For 10 crystals of three elements I calculated the effective hole mass, minimum direct gap and effective electron mass with r2SCAN+rVV10, using VASP. The results are in the table. The geometries came from an earlier relaxation with PBEsol.

\begin{tabular}{lrrr}
\hline
crystal & hole mass (mₑ) & minimum direct gap (eV) & electron mass (mₑ) \\
\hline
Cu2IBr (R3m) & 0.50 & 1.014 & 0.194 \\
KInTe2 (I4/mcm) & 0.60 & 1.505 & 0.273 \\
Si2GeN4 (R3m) & 0.85 & 3.150 & 0.367 \\
SrLiP (P-62m) & 0.33 & 1.634 & 0.381 \\
Tl2BrF (P4/mmm) & 0.32 & 1.471 & 0.406 \\
CaPbF4 (R-3m) & 4.36 & 5.341 & 0.576 \\
IClO (R-3) & 1.16 & 1.719 & 0.673 \\
SrWSe4 (I4\_1/a) & 0.98 & 0.852 & 0.827 \\
Lu3TaO7 (C222\_1) & 1.77 & 3.850 & 1.343 \\
V2CdO6 (C2/m) & 1.13 & 2.502 & 1.714 \\
\hline
\end{tabular}

Crystals with a larger minimum direct gap mostly had a larger effective hole mass as well. SrLiP and SrWSe4 did not fit this. The minimum direct gap of SrLiP was larger (1.634 eV against 0.852 eV), but its effective hole mass was smaller, 0.33 mₑ against 0.98 mₑ. CaPbF4 had the largest minimum direct gap in the table (5.341 eV), and SrWSe4 had the smallest minimum direct gap (0.852 eV).